## Volume per atom and density of states near the Fermi level of crystals of space group P-6m2

We worked through 10 crystals of space group P-6m2 in SIESTA, computing the volume per atom and density of states near the Fermi level of each with vdW-DF-cx, and the results went into the table below.

| crystal | volume per atom (Å³) | DOS within 0.2 eV of the Fermi level (states/eV per atom) |
|---|---|---|
| FeB3N4 | 9.66 | 0.17 |
| Sc2AlBi3 | 27.18 | 0.33 |
| AlPN2 | 12.47 | 0.38 |
| WSnTe4 | 27.60 | 0.43 |
| NbWSe2S2 | 19.72 | 0.48 |
| NbNiS4 | 17.50 | 0.58 |
| VInP2Cl2 | 21.70 | 0.73 |
| CoRe6Mo | 14.25 | 0.85 |
| Mn6CoMo | 11.07 | 1.34 |
| Cr6CoMo | 11.89 | 1.68 |

Here density of states near the Fermi level did not follow volume per atom in either direction in any clear way.